This table brings together the distance to the site's neighbours and gap between filled and empty levels of 13 point defects in crystals that contain oxygen. The numbers come from calculations with r2SCAN+rVV10 in the unnamed code.

| crystal | crystal structure | defect | mean distance to neighbours (Å) | gap between filled and empty levels (eV) |
|---|---|---|---|---|
| TiZnO3 | R3c | Zr-doped, cell of 40 atoms | 2.0185 | 3.3 |
| Ba2ZrO4 | I4/mmm | S-doped, cell of 35 atoms | 2.4604 | 3.3 |
| YCuO2 | R-3m | S-doped, cell of 52 atoms | 2.0105 | 2.9 |
| ThSeO | P4/nmm | Te-doped, cell of 24 atoms | 3.3157 | 1.1 |
| LiTaO3 | R3c | In-doped, cell of 40 atoms | 2.1164 | 0.4 |
| SrWO4 | I4_1/amd | 12.5% V | 1.7081 | 0.3 |
| TiNiO3 | R-3 | 25% Fe | 2.0802 | 0.3 |
| MoO3 | P2_1/c | Ir-doped, cell of 32 atoms | 1.8679 | 0.2 |
| MgZn2Hg3O6 | P3m1 | Ga-doped, cell of 36 atoms | 1.8840 | 0.0 |
| Y2O3 | Ia-3 | Ba-doped, cell of 40 atoms | 2.5717 | 0.0 |
| InCuO2 | P6_3/mmc | 12.5% Sn, −3.6% biaxial strain in the (0001) plane | 2.0891 | 0.0 |
| AlAgO2 | Pna2_1 | Zn-doped, cell of 32 atoms | 1.9352 | 0.0 |
| NiO | rock salt | H-doped, cell of 32 atoms | 2.0386 | 0.0 |

Across this set, knowing the distance to the site's neighbours of a crystal says little about its gap between filled and empty levels. The distance to the site's neighbours spans from 1.7081 Å for SrWO4 with 12.5% V up to 3.3157 Å for Te-doped ThSeO. Zr-doped TiZnO3 and H-doped NiO have nearly the same distance to the site's neighbours (2.0185 Å and 2.0386 Å), but their values of gap between filled and empty levels differ clearly: 3.3 eV against 0.0 eV.